Bulk modulus and density of crystals of space group Imm2

Using PET-OMat-S in UPET, bulk modulus and density were calculated for 17 crystals of space group Imm2, and the table gives the results.

| crystal | bulk modulus (GPa) | density (g/cm³) |
|---|---|---|
| TiTa3NbC5 | 299 | 11.14 |
| Al2NiCu | 119 | 5.63 |
| LaYRh2As2 | 107 | 7.58 |
| Al5As4P | 70 | 3.36 |
| Hf2MoCN2 | 257 | 11.93 |
| Al2InAsN2 | 98 | 4.85 |
| TiW3N2 | 288 | 14.18 |
| Al2GaIn2P5 | 71 | 3.69 |
| Ga7As2P3N2 | 84 | 4.82 |
| NbVAsP | 156 | 6.57 |
| CoNiCu2 | 171 | 9.00 |
| Si2Ge4Sn3C | 62 | 5.12 |
| Al5Cu3Ir | 110 | 6.44 |
| HfTaNbC3 | 276 | 11.57 |
| AlGa2P2N | 97 | 3.92 |
| Ge9Sn | 53 | 5.10 |
| MgZnHg3Te5 | 35 | 6.34 |

With 14.18 g/cm³, TiW3N2 has the highest density in the table, while Al5As4P has the lowest, 3.36 g/cm³. On the whole, the crystals with a higher bulk modulus are also those with a higher density, with some exceptions.

Against the trend, the density of AlGa2P2N (3.92 g/cm³) is lower than that of MgZnHg3Te5 (6.34 g/cm³), even though the bulk modulus of AlGa2P2N is higher, 97 GPa against 35 GPa. On average, the density is 4.65 g/cm³ for the 6 crystals that contain aluminium and 8.49 g/cm³ for the others.